## Calculated density and volume per atom of crystals that contain arsenic

Listed below are 6 crystals that contain arsenic with their density and volume per atom, calculated in the unnamed code at the r2SCAN+D4 level.

| crystal | density (g/cm³) | volume per atom (Å³) |
|---|---|---|
| GaAs (wurtzite) | 5.3 | 22.463 |
| Ga2SbAs (Cm) | 5.5 | 25.388 |
| InAs (zinc blende) | 5.6 | 28.209 |
| In4BiAs3 (P-43m) | 6.1 | 30.499 |
| In2BiAs (P-4m2) | 6.5 | 32.892 |
| In4Bi3As (P-43m) | 6.8 | 35.425 |

Ranking the crystals by volume per atom gives the same sequence as ranking them by density, with no exception. The mean density is 6.5 g/cm³ among the 3 crystals that contain bismuth and 5.5 g/cm³ among the others. The density is highest for In4Bi3As, at 6.8 g/cm³, and lowest for GaAs, at 5.3 g/cm³.